## Effective hole mass and volume per atom of crystals that contain boron

For 9 crystals that contain boron, the table gives effective hole mass and volume per atom. The values come from PBE calculations run in GPAW.

| crystal | structure | hole mass (mₑ) | volume per atom (Å³) |
|---|---|---|---|
| ScBO3 | R-3c | 1.716 | 10.236 |
| BP | zinc blende | 0.282 | 11.782 |
| Ba3MgZn2B3O9F3 | R3 | 2.155 | 14.024 |
| AlBP2 | R3m | 0.348 | 16.224 |
| AgBS2 | R3m | 0.664 | 16.726 |
| AlB2As3 | Imm2 | 0.240 | 16.840 |
| B8Bi3SbAs4 | I-4m2 | 0.192 | 16.869 |
| AlInBAs2P | C222_1 | 0.182 | 20.885 |
| GaBSbAs | R3m | 0.134 | 21.097 |

Crystals with a larger volume per atom mostly have a smaller effective hole mass. Compare AgBS2 with BP. AgBS2 has the larger volume per atom, 16.726 Å³ against 11.782 Å³, and still its effective hole mass of 0.664 mₑ is larger than the 0.282 mₑ of BP. Volume per atom ranges from 10.236 Å³ for ScBO3 up to 21.097 Å³ for GaBSbAs. Split by whether they contain arsenic, the crystals differ in mean volume per atom: 18.923 Å³ for those 4, 13.798 Å³ for the others.